The elastic constant C11, elastic constant C33, maximum zone-centre phonon frequency without LO shift and bulk modulus of crystals of three elements

The table lists the elastic constant C11, elastic constant C33, maximum zone-centre phonon frequency without LO shift and bulk modulus of 16 crystals of three elements. All values were calculated with MACE-MPA-0 in MACE.

```
crystal   structure  C11 (GPa)  C33 (GPa)  max. phonon at Γ, no LO shift (cm⁻¹)  bulk modulus (GPa)
Ta3SnSe6   P6_3/mcm      123.3       80.7                                241.14                  58
AlNiCu         I4mm      149.1      203.2                                290.94                 145
In2Cd2O5   P6_3/mmc      157.5      180.1                                546.29                 117
In2Ni3Sb     P6/mmm      163.6      189.8                                214.70                 102
ThInIr        P-62m      165.4      163.2                                169.58                 123
TiNiSi4        R-3m      167.5      270.3                                367.32                 109
Al3CoCu3        R3m      168.6      251.4                                289.88                 114
Hf5Si4N        R-3m      180.9      202.6                                391.14                 142
TiNiGe        P-62m      226.9      263.7                                290.40                 159
Al3NiPt        P3m1      226.9      304.1                                355.63                 147
Al10WMo        P312      243.1      290.7                                325.32                 146
TiCo8Mo3      P-4m2      291.6      276.3                                308.90                 181
SrTi3O6      P4/mmm      292.9      303.6                                721.56                 178
Zr2V3N5        R-3m      355.2      411.1                                491.25                 245
Zr2CrN3      I4/mmm      390.3      405.5                                568.51                 232
InAlN2       P4/mmm      395.7      357.6                                596.19                 217
```

In most cases, a higher elastic constant C11 goes with a higher elastic constant C33. Exceptions may occur. ThInIr is an exception. Its elastic constant C11 is higher than that of AlNiCu (165.4 GPa against 149.1 GPa). Yet its elastic constant C33, 163.2 GPa, is lower than that of AlNiCu, 203.2 GPa. A mean elastic constant C33 of 344.2 GPa is obtained for the 4 crystals that contain nitrogen. The remaining crystals give 231.4 GPa.